For 14 crystals with the cubic perovskite structure the table gives lattice parameter a and density. The numbers were calculated with PET-MAD-S 1.6, run in UPET 0.3.1. No calculation is needed for the mean atomic mass, since the formula fixes it.

| crystal | a (Å) | mean atomic mass (u) | density (g/cm³) |
|---|---|---|---|
| LaAlO3 | 3.7766 | 42.8 | 6.59 |
| LiWO3 | 3.8642 | 47.8 | 6.87 |
| NaWO3 | 3.8805 | 51.0 | 7.24 |
| InWO3 | 3.9719 | 69.3 | 9.19 |
| SrTaO3 | 4.0255 | 63.3 | 8.06 |
| MgHfO3 | 4.0519 | 50.2 | 6.26 |
| BaPbO3 | 4.2967 | 78.5 | 8.22 |
| TiPbSe3 | 4.9900 | 98.4 | 6.58 |
| SrSnSe3 | 5.2672 | 88.6 | 5.04 |
| TlHgBr3 | 5.5184 | 128.9 | 6.37 |
| KHgBr3 | 5.5442 | 95.9 | 4.67 |
| RbHgBr3 | 5.5658 | 105.2 | 5.06 |
| CsHgBr3 | 5.5941 | 114.6 | 5.44 |
| RbGeI3 | 5.9067 | 107.8 | 4.34 |

Sort by lattice parameter a and the mean atomic mass mostly climbs along, though a few crystals step out of line. MgHfO3 breaks this: its lattice parameter a is larger than that of InWO3, 4.0519 Å against 3.9719 Å, yet its mean atomic mass is lower, 50.2 u against 69.3 u. The 7 crystals that contain oxygen have a mean lattice parameter a of 3.9810 Å. For the others it is 5.4838 Å. Moving down the group, the lattice parameter a climbs step by step: KHgBr3 5.5442 Å, RbHgBr3 5.5658 Å, CsHgBr3 5.5941 Å. The largest lattice parameter a belongs to RbGeI3, at 5.9067 Å, and the smallest lattice parameter a to LaAlO3, at 3.7766 Å.